**Calculated minimum direct gap and effective electron mass for crystals of space group R3**

Calculated values only: minimum direct gap and effective electron mass of 9 crystals of space group R3, obtained with VASP at the rSCAN level. Geometries come from an earlier relaxation with PBEsol. The mean atomic mass is not a calculated result. It follows directly from the formula.

```
crystal	minimum direct gap (eV)	mean atomic mass (u)	electron mass (mₑ)
La5YO9	4.413	62	1.19
ScGa3O6	4.167	35	0.33
MgCdSn2O6	2.448	47	0.25
ScAl3O6	5.851	22	2.65
La5LuO9	4.397	68	1.23
ScAlGaInO6	3.765	35	0.36
La5AlO9	4.375	58	3.21
La5ScO9	4.344	59	1.09
HfZn2PbO6	1.981	61	0.32
```

The minimum direct gap ranges from 1.981 eV for HfZn2PbO6 to 5.851 eV for ScAl3O6. Crystals with a larger effective electron mass mostly have a larger minimum direct gap as well, though not in every case. La5AlO9 and La5YO9 go against this: La5AlO9 has the larger effective electron mass (3.21 mₑ against 1.19 mₑ), yet its minimum direct gap is smaller, 4.375 eV against 4.413 eV. Splitting the table, the 3 crystals that contain aluminium give a mean minimum direct gap of 4.664 eV, and the remaining ones 3.625 eV.